**Formation energy and effective hole mass for a set of crystals of four elements**

Calculated values of formation energy and effective hole mass are reported here for 15 crystals of four elements. All calculations used PBEsol as implemented in VASP.

| crystal | structure | formation energy (eV/atom) | hole mass (mₑ) |
|---|---|---|---|
| LaFeSb2O6 | R3 | −1.758 | 2.91 |
| Sc2TaNbO8 | Immm | −3.189 | 2.09 |
| La2YAu3O6 | C2/m | −2.245 | 1.33 |
| YScAl2O6 | Imm2 | −3.375 | 1.13 |
| Al2InB3N6 | P3m1 | −0.684 | 1.12 |
| K2Na2H3Cl | I4/mmm | −0.549 | 1.09 |
| AlGaB4N6 | Pm | −0.923 | 0.81 |
| LuScAl2O6 | Fm-3m | −3.133 | 0.66 |
| CuBSeS | P-4 | −0.265 | 0.54 |
| Ca2Mg4Se3S3 | P2/m | −1.588 | 0.43 |
| ZnCdBi4Se8 | C2 | −0.285 | 0.41 |
| Mg2Zn2CdTe5 | Imm2 | −0.550 | 0.30 |
| MgZnCd2Se4 | P1 | −0.736 | 0.25 |
| Al8Sb4As3P | I-4m2 | −0.246 | 0.20 |
| MgCdHgTe3 | Imm2 | −0.438 | 0.16 |

The data show a tendency for effective hole mass to decrease as formation energy increases: entries with a higher formation energy mostly have a smaller effective hole mass. Compared with Ca2Mg4Se3S3, K2Na2H3Cl has a higher formation energy (−0.549 eV/atom against −1.588 eV/atom) but a larger effective hole mass (1.09 mₑ against 0.43 mₑ), contrary to the tendency. The formation energy of Sc2TaNbO8 (−3.189 eV/atom) is close to that of LuScAl2O6 (−3.133 eV/atom), while their effective hole masses are 2.09 mₑ and 0.66 mₑ. The mean formation energy is −3.232 eV/atom among the 3 crystals that contain scandium and −0.856 eV/atom among the rest. Of all entries, Al8Sb4As3P shows the highest formation energy (−0.246 eV/atom) and YScAl2O6 the lowest (−3.375 eV/atom).